# Calculated distance to the site's neighbours and maximum gap near the Fermi level for point defects in crystals that contain zinc

The following data cover 16 point defects in crystals that contain zinc. For each, the table gives the distance to the site's neighbours and maximum gap near the Fermi level, calculated with WC in SIESTA.

| crystal | crystal structure | defect | mean distance to neighbours (Å) | max. gap near the Fermi level (eV) |
|---|---|---|---|---|
| Mg3ZnS4 | Pm-3m | Ag-doped, cell of 32 atoms | 2.6867 | 0.235 |
| ZnCd4Se2S3 | R3m | 8.33% Al | 2.3181 | 0.395 |
| ZnCd4Se5 | I-4m2 | 4% P | 2.4766 | 0.623 |
| Zn4Cd2SeS5 | P3m1 | Cu-doped, cell of 36 atoms | 2.3455 | 0.717 |
| Zn8SeS7 | P3m1 | 14.3% Cl | 2.6123 | 0.738 |
| Li2ZnCdP2 | P-4m2 | 6.25% Pb | 2.7367 | 0.890 |
| Mg3Zn2O5 | Immm | 10% As | 2.5254 | 0.916 |
| ZnSnO3 | R-3 | 25% Ta | 2.0157 | 1.379 |
| Zn4SeS3 | Pm | 6.25% Ga | 2.5096 | 1.456 |
| Mg3ZnO4 | Cm | 16.7% Al, −1.5% biaxial strain in the (11-20) plane | 1.8442 | 1.585 |
| Zn2CdS3 | P3m1 | Al-doped, cell of 24 atoms | 2.3046 | 1.817 |
| MgZnO2 | Pmc2_1 | 12.5% Ga | 1.9076 | 1.866 |
| Li2ZnSnS4 | I-4 | Ga-doped, cell of 32 atoms | 2.3030 | 2.064 |
| Zn4CdS5 | I-4m2 | 25% Li | 2.4445 | 2.107 |
| ZnO | zinc blende | 25% H | 1.9020 | 2.128 |
| ZnCdC2O6 | R-3 | 12.5% Ga | 1.8023 | 2.975 |

Broadly, the maximum gap near the Fermi level moves against the distance to the site's neighbours: a larger distance to the site's neighbours mostly goes with a smaller maximum gap near the Fermi level. Compare Mg3Zn2O5 with 10% As with ZnCd4Se2S3 with 8.33% Al: the distance to the site's neighbours of Mg3Zn2O5 with 10% As is larger (2.5254 Å against 2.3181 Å), while its maximum gap near the Fermi level is larger (0.916 eV against 0.395 eV). This runs against the tendency. Of the crystals listed, 5 contain selenium. Their mean maximum gap near the Fermi level is 0.786 eV, while that of the others is 1.633 eV.